Calculated change in volume per atom, distance to the site's neighbours, maximum atomic spin moment and substitution energy of point defects in crystals that contain scandium

We calculated the change in volume per atom, distance to the site's neighbours, maximum atomic spin moment and substitution energy of 6 point defects in crystals that contain scandium with PBEsol, using VASP 6.6.1, and collect the results in the table below.

```
crystal     crystal structure                      defect  change in volume (%)  mean distance to neighbours (Å)  max. spin moment of an atom (μB)  substitution energy (eV)
ScTe                NiAs type  Ti-doped, cell of 36 atoms                  -0.7                             2.85                               0.9                       1.2
LaScTa2O8                  Cm   N-doped, cell of 24 atoms                  -0.3                             2.03                               0.5                       5.1
ScAlGaInO6                 R3  Pb-doped, cell of 40 atoms                   1.3                             2.35                               0.2                       2.4
ScGa2InO6                  R3  Cd-doped, cell of 40 atoms                   2.2                             2.21                               0.1                       4.2
ScAlGa2O6                  R3  Cd-doped, cell of 40 atoms                   2.7                             2.21                               0.1                       4.3
ScAl2GaO6                  R3  Zn-doped, cell of 40 atoms                   1.5                             2.09                               0.1                       5.8
```

The largest distance to the site's neighbours in the table belongs to Ti-doped ScTe (2.85 Å) and the smallest distance to the site's neighbours to N-doped LaScTa2O8 (2.03 Å). A larger distance to the site's neighbours is, for most of the crystals, accompanied by a lower substitution energy. For Zn-doped ScAl2GaO6 and N-doped LaScTa2O8 the trend is reversed: Zn-doped ScAl2GaO6 has the larger distance to the site's neighbours of the two (2.09 Å against 2.03 Å), while its substitution energy is higher (5.8 eV against 5.1 eV). Each defect is neutral, and its energy is stated for atoms exchanged with the pure elements.